Listed here are 18 silver-doped crystals together with their substitution energy and distance to the site's neighbours, as calculated in SevenNet at the SevenNet-l3i5 level.

\begin{tabular}{lrrrr}
\hline
crystal & crystal structure & defect & substitution energy (eV) & mean distance to neighbours (Å) \\
\hline
Bi & R-3m & Ag-doped, cell of 32 atoms & 0.55 & 3.1591 \\
Zr2Au & I4/mmm & Ag-doped, cell of 27 atoms & 0.90 & 3.1168 \\
Mg & hcp & Ag-doped, cell of 36 atoms & -0.35 & 3.1157 \\
YMg & CsCl type & Ag-doped, cell of 32 atoms & 0.21 & 3.0724 \\
MgVAs2 & P6\_3/mmc & Ag-doped, cell of 32 atoms & 0.86 & 2.7841 \\
Li3Au & Fm-3m & Ag-doped, cell of 32 atoms & 0.97 & 2.7518 \\
LiCl & rock salt & Ag-doped, cell of 54 atoms & 3.02 & 2.7021 \\
SrPdPtAs2 & Cmme & Ag-doped, cell of 30 atoms & 1.26 & 2.7012 \\
ZnCdSi2As4 & I-4 & Ag-doped, cell of 40 atoms & 0.70 & 2.5951 \\
MgCu2 & cubic Laves & Ag-doped, cell of 24 atoms & 0.18 & 2.5916 \\
Mn3Fe3Co2 & P-4m2 & Ag-doped, cell of 32 atoms & 1.72 & 2.5810 \\
HfPtSi & Pnma & Ag-doped, cell of 24 atoms & 2.29 & 2.5740 \\
GaAs & wurtzite & Ag-doped, cell of 36 atoms & 1.50 & 2.5589 \\
MgCdS2 & P3m1 & Ag-doped, cell of 36 atoms & 1.40 & 2.5512 \\
MgB2 & P6/mmm & Ag-doped, cell of 72 atoms & 1.84 & 2.5427 \\
SrF2 & fluorite & Ag-doped, cell of 24 atoms & 9.13 & 2.4741 \\
GeO2 & P4\_2/mnm & Ag-doped, −2\% biaxial strain in the (001) plane, cell of 24 atoms & 7.07 & 2.0351 \\
Si3GeO8 & C2 & Ag-doped, cell of 24 atoms & 10.86 & 1.9936 \\
\hline
\end{tabular}

In terms of substitution energy, Ag-doped Si3GeO8 comes top with 10.86 eV and Ag-doped Mg bottom with -0.35 eV. Crystals with a larger distance to the site's neighbours generally have a lower substitution energy, though not without exception. The tendency does not hold for Ag-doped Zr2Au and Ag-doped MgCu2. Although Ag-doped Zr2Au has a larger distance to the site's neighbours (3.1168 Å, against 2.5916 Å for Ag-doped MgCu2), its substitution energy of 0.90 eV is higher than the 0.18 eV of Ag-doped MgCu2.